**Computed bulk modulus, minimum optical phonon frequency and longitudinal speed of sound of selected crystals that contain copper**

Listed here are the bulk modulus, minimum optical phonon frequency and longitudinal speed of sound of 8 crystals that contain copper, as obtained from PET-OMAD-S calculations run in UPET 0.3.1. One column, the mean atomic mass, comes from the formula rather than from the calculations.

```
crystal	bulk modulus (GPa)	min. optical phonon at Γ (cm⁻¹)	longitudinal speed of sound (km/s)	mean atomic mass (u)
TiCoCuO4 (Imma)	187.7	-57.43	6.8	33.5
CuW2O6 (Fm-3m)	236.1	-163.14	6.8	58.6
Cu8SbAs3 (Amm2)	113.3	42.25	4.3	71.2
NbCu (P4/mmm)	164.5	170.86	5.1	78.2
ScCuTe2 (R-3m)	65.4	15.75	3.8	90.9
Cu3Pt (Cu3Au type)	184.6	134.42	4.5	96.4
Ta2AlCu (Pmmm)	166.9	68.96	4.5	113.1
CuIr (P4/mmm)	234.4	163.66	4.6	127.9
```

Of the crystals in the table, NbCu has the highest minimum optical phonon frequency (170.86 cm⁻¹) and CuW2O6 the lowest (-163.14 cm⁻¹). In most cases, the crystals with a higher mean atomic mass are also those with a higher minimum optical phonon frequency. Compare Ta2AlCu with NbCu. The mean atomic mass of Ta2AlCu is higher (113.1 u against 78.2 u), while its minimum optical phonon frequency is lower (68.96 cm⁻¹ against 170.86 cm⁻¹), contrary to the tendency. Negative entries in the table of phonon frequencies are imaginary frequencies written with a minus sign. Where such an entry appears, the structure is not stable in the form given.